### Table of maximum zone-centre phonon frequency without LO shift and mean nearest-neighbour distance for crystals that contain barium

This table gives calculated values of the maximum zone-centre phonon frequency without LO shift and mean nearest-neighbour distance for 19 crystals that contain barium. The calculations were carried out with SevenNet-l3i5+D3(BJ) in SevenNet.

```
crystal               max. phonon at Γ, no LO shift (cm⁻¹)  mean nearest-neighbour distance (Å)
BaHgAsF (P4/nmm)                                     234.8                                2.753
BaZrGe2O7 (Imma)                                     791.0                                1.997
Ba2Zr2Ti3O12 (R-3)                                   729.0                                2.013
BaCaSn2O6 (P4/mmm)                                   776.7                                2.206
Ba2NaTa3O10 (P4/mmm)                                 913.8                                2.114
Ba7CaHf8O24 (Pm-3m)                                  817.5                                2.253
BaMgTi2O6 (R3m)                                      815.0                                1.970
BaHfGe2O7 (Imma)                                     828.3                                1.990
BaGaBCl2O3 (P6_3/m)                                 1157.8                                1.921
BaCl2 (P-62m)                                        217.7                                3.146
BaZrSi2O7 (Imma)                                     913.5                                1.906
Ba2HgB2O6 (R-3m)                                    1160.1                                1.742
BaSrTi2O6 (Amm2)                                     707.4                                2.074
BaTi2SnO6 (Amm2)                                     641.1                                1.999
Ba2Hf7Se16 (R-3)                                     235.2                                2.706
BaMgTeSe (R3m)                                       203.9                                2.972
Ba2HfTiSe6 (Fm-3m)                                   279.8                                2.743
BaGe2SnO7 (Imma)                                     891.7                                1.988
BaTi2SnO6 (Imm2)                                     762.6                                1.994
```

Crystals with a larger mean nearest-neighbour distance tend to have a lower maximum zone-centre phonon frequency without LO shift, although the relation is not strict. Not every pair follows this rule. With 2.114 Å against 1.970 Å, Ba2NaTa3O10 has a larger mean nearest-neighbour distance than BaMgTi2O6, but its maximum zone-centre phonon frequency without LO shift is higher: 913.8 cm⁻¹ compared with 815.0 cm⁻¹. If the table is divided into the 14 crystals that contain oxygen and the others, the mean maximum zone-centre phonon frequency without LO shift of the two groups is 850.4 cm⁻¹ and 234.3 cm⁻¹ respectively.